**Results for crystals that contain oxygen: density, mean nearest-neighbour distance and minimum direct gap**

We computed density, mean nearest-neighbour distance and minimum direct gap with PBEsol in VASP for 6 crystals that contain oxygen, and the table gives the results. The mean atomic mass column is not a result of the calculations but follows from the formula.

| crystal | density (g/cm³) | mean nearest-neighbour distance (Å) | minimum direct gap (eV) | mean atomic mass (u) |
|---|---|---|---|---|
| SnO2 (I4/mmm) | 2.8 | 1.919 | 1.71 | 50.24 |
| GeO2 (P6_322) | 3.3 | 1.736 | 3.40 | 34.88 |
| ZnGeO3 (Amm2) | 4.3 | 1.804 | 1.33 | 37.20 |
| HfTi7O16 (P1) | 4.9 | 1.888 | 2.41 | 32.06 |
| SrZr2SnO6 (Cmmm) | 5.9 | 2.186 | 2.37 | 48.48 |
| ScBiSO2 (I4mm) | 6.8 | 2.322 | 2.30 | 63.60 |

The highest density in the table belongs to ScBiSO2 (6.8 g/cm³), the lowest to SnO2 (2.8 g/cm³). The density and the mean nearest-neighbour distance tend to go up together: where the density is higher, the mean nearest-neighbour distance is mostly larger as well. The tendency does not hold for ZnGeO3 and SnO2. The density is 4.3 g/cm³ for ZnGeO3 and 2.8 g/cm³ for SnO2, while the mean nearest-neighbour distance is 1.804 Å and 1.919 Å respectively, so the mean nearest-neighbour distance of ZnGeO3 is smaller.